## Table of density and volume per atom for crystals with the cubic Laves structure

What follows is a table of density and volume per atom for 13 crystals with the cubic Laves structure, computed with SevenNet at the SevenNet-l3i5 level. Unlike the other columns, the mean atomic mass is not calculated in these runs. It is derived from the formula alone.

| crystal | density (g/cm³) | mean atomic mass (u) | volume per atom (Å³) |
|---|---|---|---|
| HfTa2 | 14.88 | 180.13 | 20.10 |
| ScIr2 | 14.01 | 143.13 | 16.97 |
| HfNi2 | 11.91 | 98.63 | 13.75 |
| TaZn2 | 11.49 | 103.90 | 15.01 |
| LuNi2 | 11.06 | 97.45 | 14.63 |
| HfV2 | 9.51 | 93.46 | 16.31 |
| Zn2Cu | 7.78 | 64.77 | 13.83 |
| NbCr2 | 7.76 | 65.63 | 14.04 |
| CsBi2 | 7.73 | 183.62 | 39.47 |
| RbBi2 | 7.33 | 167.81 | 38.04 |
| CaPd2 | 7.21 | 84.31 | 19.42 |
| KBi2 | 6.85 | 152.35 | 36.93 |
| ZrV2 | 6.45 | 64.37 | 16.58 |

The mean atomic masses and volumes per atom in the table broadly rise together, so that a crystal with a higher mean atomic mass usually also has a larger volume per atom. One departure from this trend is HfNi2: its mean atomic mass of 98.63 u is higher than that of ZrV2 (64.37 u), yet its volume per atom, 13.75 Å³, is smaller than the 16.58 Å³ of ZrV2. With mean atomic masses of 180.13 u and 183.62 u, HfTa2 and CsBi2 are almost alike in this respect, yet their volumes per atom differ clearly, at 20.10 Å³ and 39.47 Å³. Averaged over the 3 crystals that contain bismuth, the volume per atom is 38.15 Å³. For the remaining crystals the mean is 16.06 Å³.